### Mean nearest-neighbour distance and surface energy in a set of films with (110) faces that contain nitrogen

The table covers 13 films with (110) faces that contain nitrogen. Its columns give the mean nearest-neighbour distance and surface energy, computed with PBE in VASP.

| crystal | crystal structure | film | mean nearest-neighbour distance (Å) | surface energy (J/m²) |
|---|---|---|---|---|
| InN(110) | rock salt | 6.7 Å | 2.234 | 1.4 |
| ScN(110) | rock salt | 11.2 Å | 2.174 | 2.7 |
| HfTiCN(110) | P4/mmm | 6.8 Å | 2.164 | 1.3 |
| Zr2TiN3(110) | I4/mmm | 6.8 Å | 2.156 | 1.3 |
| HfTiN2(110) | P4/mmm | 11.1 Å | 2.153 | 1.3 |
| ScAlN2(110) | P4/mmm | 6.4 Å | 2.077 | 1.0 |
| V2CN(110) | P4/mmm | 6.2 Å | 1.997 | 1.2 |
| MgHfN2(110) | I-42d | 3.4 Å | 1.961 | 1.6 |
| Fe2NiNO(110) | I4mm | 7.9 Å | 1.940 | 0.8 |
| GaN(110) | zinc blende | 6.4 Å | 1.905 | 1.7 |
| InAlN2(110) | I-42d | 5.0 Å | 1.900 | 1.7 |
| Al2Ga2PN3(110) | Fmm2 | 4.8 Å | 1.877 | 1.6 |
| FeN(110) | zinc blende | 9.0 Å | 1.796 | 1.4 |

Do not look for a pattern between mean nearest-neighbour distance and surface energy here. The table shows none. The highest surface energy belongs to ScN(110), with 2.7 J/m². The lowest surface energy belongs to Fe2NiNO(110), with 0.8 J/m².